Each of the 8 crystals of four elements in the table has been treated with SevenNet-l3i5 in SevenNet 0.13.0, and the minimum optical phonon frequency, Poisson's ratio and maximum zone-centre phonon frequency without LO shift given there are the results of these calculations.

| crystal | structure | min. optical phonon at Γ (cm⁻¹) | Poisson's ratio | max. phonon at Γ, no LO shift (cm⁻¹) |
|---|---|---|---|---|
| Ba2TaAlO6 | Fm-3m | 132 | 0.268 | 743.8 |
| Al2Ga3InN6 | Pm | 99 | 0.279 | 719.3 |
| Mg4ZrGeO8 | C2/m | 98 | 0.293 | 681.3 |
| BaSn2PbO6 | P4/mmm | -81 | 0.251 | 667.4 |
| Ti2RuBiO6 | R3 | 58 | 0.388 | 561.0 |
| VCr4CuS8 | F-43m | 112 | 0.329 | 368.4 |
| CoNiAu2Sn4 | C2/m | 45 | 0.381 | 199.4 |
| InAuTeSe | P3m1 | 19 | 0.430 | 180.4 |

Within this set, InAuTeSe shows the highest Poisson's ratio and BaSn2PbO6 the lowest. A higher Poisson's ratio generally goes along with a lower maximum zone-centre phonon frequency without LO shift in this table. The tendency is not without exceptions. Thus Al2Ga3InN6 has a higher Poisson's ratio than BaSn2PbO6 (0.279 against 0.251), yet its maximum zone-centre phonon frequency without LO shift is higher: 719.3 cm⁻¹ compared with 667.4 cm⁻¹.

In the table of phonon frequencies, a negative entry denotes an imaginary frequency. Such a mode indicates that the structure is not stable in the form considered here. Not all of these crystals need exist outside of calculation. Results of this kind leave open whether they can be made.